# Calculated minimum direct gap, volume per atom and density of crystals that contain barium

The following table gives the minimum direct gap, volume per atom and density of 14 crystals that contain barium, as calculated in VASP with r2SCAN.

```
crystal     structure  minimum direct gap (eV)  volume per atom (Å³)  density (g/cm³)
Ba2YTaO6        Fm-3m                    3.977                  15.2              7.0
BaAg2O2         P-3m1                    0.381                  17.5              7.3
Ba3Nb2PbO9   P6_3/mmc                    3.239                  16.8              6.3
Ba2Zr3SnO9     P4/mmm                    3.556                  14.7              6.1
BaCSNCl        P2_1/m                    4.642                  23.5              3.3
Ba3ZrHf2O9     P4/mmm                    4.077                  14.6              7.6
BaSr2Zr3O9     P4/mmm                    4.108                  14.5              5.6
BaTiB2O6          R-3                    2.899                  12.1              4.1
BaLiTeF        P4/nmm                    3.064                  24.7              4.9
BaSrZr2O6        Amm2                    4.078                  14.6              5.7
BaBe2P2        I4/mmm                    0.595                  18.1              4.0
Ba2Ta2O7         Imma                    3.650                  14.9              7.6
BaNaZrBiO6     P4/nmm                    2.003                  14.5              6.4
BaAg2S2        I4/mmm                    1.488                  22.7              6.1
```

There is no clear connection between the minimum direct gap and the volume per atom of these crystals. Of the crystals in the table, BaCSNCl has the largest minimum direct gap, at 4.642 eV, and BaAg2O2 has the smallest, at 0.381 eV.

Not all of these crystals are known to be makeable. Some exist only on paper, and calculations of this kind do not settle the question.